### Calculated maximum gap near the Fermi level and outward shift of the neighbours for point defects in crystals that contain molybdenum

For 11 point defects in crystals that contain molybdenum, the table reports the maximum gap near the Fermi level and outward shift of the neighbours, computed at the r2SCAN+D3(BJ) level in VASP.

```json
[
  {"crystal": "Mo4Se7S", "crystal structure": "Pm", "defect": "S-on-Se antisite (site 4 of 7), cell of 24 atoms", "max. gap near the Fermi level (eV)": 0.91, "mean outward shift of neighbours (Å)": -0.02},
  {"crystal": "WMoSe2S2", "crystal structure": "Cm", "defect": "S-on-Se antisite (site 4 of 4), cell of 24 atoms", "max. gap near the Fermi level (eV)": 0.87, "mean outward shift of neighbours (Å)": -0.02},
  {"crystal": "WMoTe2SeS", "crystal structure": "Cm", "defect": "Mo-on-W antisite (site 2 of 2), cell of 24 atoms", "max. gap near the Fermi level (eV)": 0.81, "mean outward shift of neighbours (Å)": 0.00},
  {"crystal": "WMo3S8", "crystal structure": "Pmm2", "defect": "S vacancy (site 1 of 4), cell of 23 atoms", "max. gap near the Fermi level (eV)": 0.45, "mean outward shift of neighbours (Å)": -0.04},
  {"crystal": "W2Mo2Se3S5", "crystal structure": "P3m1", "defect": "S vacancy (site 4 of 5), cell of 35 atoms", "max. gap near the Fermi level (eV)": 0.42, "mean outward shift of neighbours (Å)": -0.05},
  {"crystal": "WMoS4", "crystal structure": "P-6m2", "defect": "S-on-Mo antisite, cell of 24 atoms", "max. gap near the Fermi level (eV)": 0.40, "mean outward shift of neighbours (Å)": 0.02},
  {"crystal": "MoSeS", "crystal structure": "P-6m2", "defect": "Se vacancy, cell of 23 atoms", "max. gap near the Fermi level (eV)": 0.39, "mean outward shift of neighbours (Å)": -0.05},
  {"crystal": "Mo2SeS3", "crystal structure": "Pmm2", "defect": "S vacancy (site 2 of 3), cell of 23 atoms", "max. gap near the Fermi level (eV)": 0.32, "mean outward shift of neighbours (Å)": -0.03},
  {"crystal": "Mo4Te3SeS4", "crystal structure": "Cm", "defect": "Te-on-Mo antisite (next to 4 S and 2 Te), cell of 24 atoms", "max. gap near the Fermi level (eV)": 0.24, "mean outward shift of neighbours (Å)": 0.20},
  {"crystal": "W3MoSe5S3", "crystal structure": "P3m1", "defect": "S vacancy (site 3 of 3), cell of 35 atoms", "max. gap near the Fermi level (eV)": 0.23, "mean outward shift of neighbours (Å)": -0.02},
  {"crystal": "W2Mo2Se7S", "crystal structure": "Pm", "defect": "Mo vacancy (next to 6 Se), cell of 23 atoms", "max. gap near the Fermi level (eV)": 0.20, "mean outward shift of neighbours (Å)": 0.00}
]
```

These data do not suggest a clear dependence of the outward shift of the neighbours on the maximum gap near the Fermi level.